Using r2SCAN as implemented in VASP 6.6.1, the band gaps of 11 crystals of space group Amm2 that contain selenium were calculated. The results are shown below. Structural relaxation had been done earlier, with PBEsol. The mean atomic mass is included for comparison. It follows from the formula and was not calculated.

\begin{tabular}{lrr}
\hline
crystal & band gap (eV) & mean atomic mass (u) \\
\hline
MgZn3Se2S2 & 2.35 & 55.31 \\
GeSnTeSe & 0.00 & 99.48 \\
CuAg2SbSe4 & 0.00 & 89.62 \\
Cd2Pb4TeSe4S & 0.00 & 127.43 \\
Ge3Sn3TeSe3S2 & 0.15 & 83.55 \\
Zn3CdTe2SeS & 1.28 & 84.35 \\
HgPb3Te3Se & 0.19 & 160.50 \\
MgCd3Se2S2 & 1.69 & 72.95 \\
TaCuSe3 & 0.00 & 96.28 \\
Sc3BiSe2O4 & 1.41 & 56.58 \\
MgHg3Se2S2 & 0.26 & 106.02 \\
\hline
\end{tabular}

Taken as a whole, the table shows a tendency for the band gap to be smaller in crystals whose mean atomic mass is higher. Not every pair follows the pattern. For HgPb3Te3Se and CuAg2SbSe4, the mean atomic masses are 160.50 u and 89.62 u, so HgPb3Te3Se has the higher mean atomic mass, yet the band gaps are 0.19 eV and 0.00 eV, and the band gap of HgPb3Te3Se is the larger one. Ge3Sn3TeSe3S2 and Zn3CdTe2SeS have nearly the same mean atomic mass, 83.55 u and 84.35 u, but clearly different band gaps, 0.15 eV and 1.28 eV. Among the 3 crystals that contain magnesium, the band gap averages 1.43 eV, while the others average 0.38 eV.